Values of volume per atom, maximum atomic spin moment and formation energy for 16 crystals of space group Cmce follow. They were calculated with PBE+U in VASP 6.6.1. The mean atomic mass requires no calculation, only the formula.

```
crystal     volume per atom (Å³)  max. spin moment of an atom (μB)  formation energy (eV/atom)  mean atomic mass (u)
Eu5Ge2Bi2                   33.5                               6.8                       −0.71                 147.0
Eu2Ge4Sn3                   25.9                               6.7                       −0.25                 105.6
Ca4Fe2O7                    13.0                               4.2                       −2.69                  29.5
CsBaFeO3                    20.0                               4.1                       −2.18                  62.3
CsMnO2                      21.0                               4.0                       −1.78                  55.0
KSrMnO3                     16.8                               3.9                       −2.25                  38.3
FePbCO4                     13.5                               3.8                       −1.65                  48.4
V2Cd2FeO8                   13.5                               3.7                       −1.98                  39.3
Ba4Cr2O7                    16.8                               2.9                       −2.72                  58.9
RbSrCoO3                    17.0                               2.9                       −2.04                  46.7
RbBaCoO3                    18.5                               2.9                       −2.04                  55.0
VAlPbO4                     12.9                               1.9                       −2.48                  49.9
Sr4V2O7                     15.0                               1.9                       −2.88                  43.4
Cd4Ni2O7                    12.4                               1.4                       −1.09                  52.2
Li2Ni2SnO6                  10.8                               1.2                       −1.65                  31.5
V2Zn3O8                     11.7                               0.0                       −2.08                  32.8
```

Of all entries, Eu5Ge2Bi2 has the largest maximum atomic spin moment and V2Zn3O8 the smallest maximum atomic spin moment, at 6.8 μB and 0.0 μB. Volume per atom and maximum atomic spin moment tend to rise together. Compared with Ca4Fe2O7, RbBaCoO3 has the larger volume per atom (18.5 Å³ against 13.0 Å³), yet its maximum atomic spin moment of 2.9 μB is smaller than the 4.2 μB of Ca4Fe2O7. The 4 crystals that contain vanadium have a mean maximum atomic spin moment of 1.9 μB, the others one of 3.7 μB.